**Minimum direct gaps in a set of crystals that contain silicon**

Listed here are 14 crystals that contain silicon with their minimum direct gaps, calculated at the LDA level using VASP. Before these calculations, I relaxed the crystal structures with PBE. The mean atomic mass in the table is not a result of the calculations but follows from the chemical formula.

```
crystal    structure  minimum direct gap (eV)  mean atomic mass (u)
MgSiO3          Pnma                    5.512                    20
In2SiGeO7         Cm                    2.150                    40
SiC             P3m1                    2.816                    20
ZnSiN2          P3m1                    0.653                    30
SiO2          C222_1                    5.271                    20
SiO2        P4_12_12                    5.292                    20
MgSiN2        Pna2_1                    4.381                    20
SiGeN2O           Cm                    3.288                    29
Si2GeO6         C222                    4.380                    25
WSiO5           I4mm                    1.584                    42
SiO2          rutile                    5.040                    20
Si4Ge           R-3m                    1.070                    37
ZrHfSi2O8         P2                    3.896                    38
Si3SnO8         Immm                    3.245                    28
```

Where one crystal has a higher mean atomic mass than another, its minimum direct gap is in most cases smaller. Si2GeO6 does not fit this tendency: its mean atomic mass is higher than that of SiC (25 u against 20 u), yet its minimum direct gap is larger (4.380 eV against 2.816 eV). Among these crystals, the minimum direct gap reaches its maximum of 5.512 eV for MgSiO3 and its minimum of 0.653 eV for ZnSiN2.